Calculated electron affinity and band gap of films that contain bromine

This table reports calculated electron affinity and band gap for 6 films that contain bromine. The calculations were made with HSE06 in VASP. I took the structures from an earlier relaxation with LDA.

| crystal | crystal structure | film | electron affinity (eV) | band gap (eV) |
|---|---|---|---|---|
| Ge2Sn2Br(0001) | – | 14 Å, H-capped, Br at the surface | 5.5 | 0.27 |
| Zn2AsBr(11-20) | R3m | 8.1 Å | 3.6 | 2.11 |
| Y3C2Br(11-20) | P-3m1 | 7.2 Å | 1.8 | 1.00 |
| BaSrCuBrO2(11-20) | R3m | 4.1 Å | 1.3 | 2.88 |
| Li5Br2Cl3(11-20) | R-3m | 7.2 Å | 1.4 | 5.85 |
| K2BrCl(11-20) | R-3m | 8.8 Å | 1.2 | 5.30 |

Of the crystals in the table, Li5Br2Cl3(11-20) has the largest band gap (5.85 eV) and Ge2Sn2Br(0001) the smallest (0.27 eV). The table shows a general trend of smaller electron affinities in crystals with larger band gaps. Zn2AsBr(11-20) does not fit this tendency: its band gap is larger than that of Y3C2Br(11-20) (2.11 eV against 1.00 eV), yet its electron affinity is larger (3.6 eV against 1.8 eV).